The table below lists lattice parameter a and density for 9 crystals with the bcc structure. All values are calculated, using PBE+D3(BJ) in the unnamed plane-wave code.

| crystal | a (Å) | density (g/cm³) |
|---|---|---|
| Ti | 3.19 | 4.9 |
| Bi | 3.92 | 11.5 |
| V | 2.95 | 6.6 |
| Sn | 3.74 | 7.5 |
| Ta | 3.28 | 17.0 |
| Mo | 3.13 | 10.4 |
| Nb | 3.27 | 8.8 |
| Li | 3.32 | 0.6 |
| Fe | 2.80 | 8.4 |

Of all these crystals, Bi has the largest lattice parameter a and Fe the smallest. The values are 3.92 Å and 2.80 Å. There is no clear trend between lattice parameter a and density in these crystals.